# Point defects in crystals that contain selenium: distance to the site's neighbours and change in volume per atom

This brief collects calculated values of distance to the site's neighbours and change in volume per atom for 17 point defects in crystals that contain selenium. All calculations were done with LDA in SIESTA 5.4.2.

| crystal | crystal structure | defect | mean distance to neighbours (Å) | change in volume (%) |
|---|---|---|---|---|
| Ge4Se3S | Pm | 16.7% Bi | 2.87 | 4.593 |
| Mo4Te7Se | Pm | 25% Al | 2.74 | 3.432 |
| WMoSe2S2 | P-6m2 | Sc-doped, cell of 24 atoms | 2.48 | 1.574 |
| Se | P3_221 | 3.7% Te | 2.68 | 1.534 |
| Sn3Te2Se | P-3m1 | Cl-doped, cell of 24 atoms | 3.04 | 0.861 |
| TaMoSeS3 | P3m1 | 8.33% As | 2.53 | 0.163 |
| Mg4TeSe3 | P-43m | Cl-doped, cell of 32 atoms | 2.63 | 0.082 |
| Cd2SeS | P3m1 | 6.25% Ga | 2.46 | 0.060 |
| Hf2TiSe3S3 | P3m1 | 16.7% As | 2.58 | 0.045 |
| GaIn7Se8 | Pm | 6.25% P | 2.49 | −0.568 |
| W2Te2SeS | P3m1 | 25% Sb | 2.83 | −0.718 |
| HfSe2 | CdI2 type | 5.56% P, −3% biaxial strain in the (0001) plane | 2.49 | −0.952 |
| Pb5SeS4 | Immm | 12.5% P | 2.88 | −1.093 |
| NaInSe2 | R-3m | 14.3% Ti | 2.61 | −1.411 |
| GeSnSe2 | Pmn2_1 | 12.5% Al | 2.50 | −1.899 |
| Pb5Se2S3 | R-3m | 5% Ag | 2.80 | −2.068 |
| Sb2Te2Se | Cm | 12.5% Si | 2.79 | −2.422 |

Knowing the distance to the site's neighbours of a crystal here says little about its change in volume per atom. Of all entries, Cd2SeS with 6.25% Ga shows the smallest distance to the site's neighbours, 2.46 Å, while Cl-doped Sn3Te2Se shows the largest, 3.04 Å. The distance to the site's neighbours of Sc-doped WMoSe2S2, 2.48 Å, is close to the 2.50 Å of GeSnSe2 with 12.5% Al. Their values of the change in volume per atom are well apart, 1.574 % and −1.899 %.